### Results for crystals of space group P-43m that contain nitrogen: volume per atom, density and band gap

We calculate the volume per atom, density and band gap of 11 crystals of space group P-43m that contain nitrogen with LAK, using VASP, and collect the results in the table below. The column for the mean atomic mass follows from each formula and needs no calculation.

| crystal | mean atomic mass (u) | volume per atom (Å³) | density (g/cm³) | band gap (eV) |
|---|---|---|---|---|
| In4Sb3N | 104.82 | 31.04 | 5.61 | 0.0 |
| In4As3N | 87.26 | 25.90 | 5.59 | 0.0 |
| Al3AsN4 | 26.49 | 11.84 | 3.72 | 0.0 |
| Ga4Sb3N | 82.27 | 24.99 | 5.47 | 0.0 |
| In4P3N | 70.78 | 23.73 | 4.95 | 0.3 |
| GaIn3N4 | 58.78 | 15.02 | 6.50 | 0.5 |
| AlIn3N4 | 53.43 | 14.55 | 6.10 | 1.0 |
| Sc3AlN4 | 27.23 | 13.75 | 3.29 | 3.0 |
| ScAl3N4 | 22.74 | 11.54 | 3.27 | 4.0 |
| Al3BN4 | 18.47 | 9.30 | 3.30 | 4.4 |
| GaAl3N4 | 25.84 | 10.81 | 3.97 | 4.4 |

Among the crystals, In4Sb3N reaches the largest volume per atom with 31.04 Å³, while Al3BN4 shows the smallest volume per atom with 9.30 Å³. Crystals with a higher mean atomic mass mostly have a larger volume per atom as well. A case that does not fit is the comparison of GaAl3N4 (mean atomic mass 25.84 u, volume per atom 10.81 Å³) with ScAl3N4 (mean atomic mass 22.74 u, volume per atom 11.54 Å³), where the higher mean atomic mass is accompanied by a smaller volume per atom. The volume per atom rises steadily through the series In4P3N 23.73 Å³, In4As3N 25.90 Å³, In4Sb3N 31.04 Å³, in which one element descends its group.